## Computed change in volume per atom, distance to the site's neighbours and maximum gap near the Fermi level for point defects in crystals that contain caesium

Listed below are the change in volume per atom, distance to the site's neighbours and maximum gap near the Fermi level of 13 point defects in crystals that contain caesium, as calculated in VASP 6.6.1 with PBEsol.

```json
[
  {"crystal": "CsCuO", "crystal structure": "Cmcm", "defect": "Ag-doped, cell of 36 atoms", "change in volume (%)": 1.25, "mean distance to neighbours (Å)": 2.0463, "max. gap near the Fermi level (eV)": 1.119},
  {"crystal": "Cs2PdCl4", "crystal structure": "P4/mmm", "defect": "Ga-doped, cell of 28 atoms", "change in volume (%)": 2.00, "mean distance to neighbours (Å)": 2.1785, "max. gap near the Fermi level (eV)": 1.517},
  {"crystal": "Cs2Ni3P2I2", "crystal structure": "Fmm2", "defect": "8.33% Cu", "change in volume (%)": 0.65, "mean distance to neighbours (Å)": 2.2763, "max. gap near the Fermi level (eV)": 0.797},
  {"crystal": "Cs2PdBr4", "crystal structure": "P4/mmm", "defect": "Se-doped, cell of 28 atoms", "change in volume (%)": -0.20, "mean distance to neighbours (Å)": 2.3224, "max. gap near the Fermi level (eV)": 0.645},
  {"crystal": "Cs2MnS2", "crystal structure": "Ibam", "defect": "25% P", "change in volume (%)": -0.04, "mean distance to neighbours (Å)": 2.3392, "max. gap near the Fermi level (eV)": 0.235},
  {"crystal": "CsY2AsC", "crystal structure": "P4mm", "defect": "N-doped, cell of 30 atoms", "change in volume (%)": -1.25, "mean distance to neighbours (Å)": 2.3860, "max. gap near the Fermi level (eV)": 0.330},
  {"crystal": "Cs3ZnBr5", "crystal structure": "I4/mcm", "defect": "Al-doped, cell of 36 atoms", "change in volume (%)": 1.20, "mean distance to neighbours (Å)": 2.5256, "max. gap near the Fermi level (eV)": 2.962},
  {"crystal": "Cs2MnCl4", "crystal structure": "I4/mmm", "defect": "Cu-doped, cell of 28 atoms", "change in volume (%)": -0.46, "mean distance to neighbours (Å)": 2.5310, "max. gap near the Fermi level (eV)": 1.358},
  {"crystal": "CsAgBr2", "crystal structure": "Cmcm", "defect": "Te-doped, cell of 32 atoms", "change in volume (%)": 0.95, "mean distance to neighbours (Å)": 2.7456, "max. gap near the Fermi level (eV)": 1.518},
  {"crystal": "CsF", "crystal structure": "rock salt", "defect": "K-doped, cell of 32 atoms", "change in volume (%)": -1.66, "mean distance to neighbours (Å)": 2.8058, "max. gap near the Fermi level (eV)": 5.353},
  {"crystal": "CsCl", "crystal structure": "rock salt", "defect": "Ba-doped, cell of 32 atoms", "change in volume (%)": -1.80, "mean distance to neighbours (Å)": 3.0979, "max. gap near the Fermi level (eV)": 4.662},
  {"crystal": "Cs2IBr", "crystal structure": "P4/mmm", "defect": "Se-doped, cell of 32 atoms", "change in volume (%)": 0.14, "mean distance to neighbours (Å)": 3.7572, "max. gap near the Fermi level (eV)": 3.098},
  {"crystal": "Cs4IClF2", "crystal structure": "P4/m", "defect": "Te-doped, cell of 32 atoms", "change in volume (%)": 3.89, "mean distance to neighbours (Å)": 3.7761, "max. gap near the Fermi level (eV)": 2.724}
]
```

The maximum gap near the Fermi level ranges from 0.235 eV for Cs2MnS2 with 25% P to 5.353 eV for K-doped CsF. In most cases, a larger distance to the site's neighbours is accompanied by a larger maximum gap near the Fermi level. Cs2MnS2 with 25% P departs from this tendency: its distance to the site's neighbours is larger than that of Ag-doped CsCuO (2.3392 Å against 2.0463 Å), yet its maximum gap near the Fermi level is smaller (0.235 eV against 1.119 eV).